# Band gaps for crystals of space group Imma

The band gaps given below for 7 crystals of space group Imma were obtained from HSE06@PBE calculations performed with GPAW. The atomic positions and cell parameters used were those obtained from a previous r2SCAN relaxation. The mean atomic mass is fixed by the chemical formula and is therefore not a result of the calculations.

| crystal | band gap (eV) | mean atomic mass (u) |
|---|---|---|
| BaSrCl2F2 | 7.103 | 56 |
| LiWBiO6 | 2.801 | 55 |
| ZnSnO2 | 2.109 | 54 |
| LiWSbO6 | 4.562 | 45 |
| LiWAsO6 | 4.157 | 40 |
| YAlO3 | 6.237 | 33 |
| MgGa2O4 | 4.459 | 33 |

BaSrCl2F2 shows the largest band gap of all entries, 7.103 eV. At the other end of the range lies ZnSnO2, with 2.109 eV. We find no consistent trend linking the band gap to the mean atomic mass among the entries listed.